Here we give the density of states near the Fermi level and work function for 19 films that contain indium. These are calculated values, obtained with PBEsol in Quantum ESPRESSO.

```
crystal            crystal structure                     film  DOS within 0.2 eV of the Fermi level (states/eV per atom)  work function (eV)
Zr2InC(11-20)               P6_3/mmc                    6.7 Å                                                        0.8               3.259
La2InAu3(110)                      –   8 Å, In at the surface                                                        0.9               3.443
Ga2InTl3C3(10-10)              P-62m                   10.7 Å                                                        0.2               3.650
Mg2Sc9In(111)                      –   8 Å, Mg at the surface                                                        1.7               3.820
Sc5In5P4N6(11-20)                  –    8 Å, P at the surface                                                        0.4               3.903
InPb(010)                       C2/m                    3.4 Å                                                        0.6               3.948
In4Au(100)                      C2/m                    9.2 Å                                                        0.4               4.077
Sc5Ga6In9(111)                     –  13 Å, Ga at the surface                                                        0.5               4.078
GaInAu2Sn(0001)                    –  13 Å, Sn at the surface                                                        0.6               4.155
Al4In8Cu3Ag3(100)                  –  10 Å, Al at the surface                                                        0.3               4.193
In2AuSn2(010)                   Fmm2                    4.9 Å                                                        0.5               4.255
Ti3In(0001)                 P6_3/mmc                    4.7 Å                                                        2.2               4.334
In3Ni2(10-10)                  P-3m1                    7.5 Å                                                        0.5               4.386
AlIn2As3(001)                      –   8 Å, In at the surface                                                        0.4               4.389
In2Pt(110)              antifluorite                   11.3 Å                                                        0.5               4.410
InNi3Pd(100)                       –   7 Å, In at the surface                                                        1.4               4.473
InPd(110)                  CsCl type                    9.2 Å                                                        0.4               4.570
InP(110)                           –   8 Å, In at the surface                                                        0.3               4.801
InAg2IN2(100)                  I-4m2                    8.5 Å                                                        0.5               5.071
```

Of all the crystals in the table, InAg2IN2(100) has the largest work function (5.071 eV) and Zr2InC(11-20) has the smallest work function (3.259 eV). We see no consistent pattern linking density of states near the Fermi level to work function among these crystals.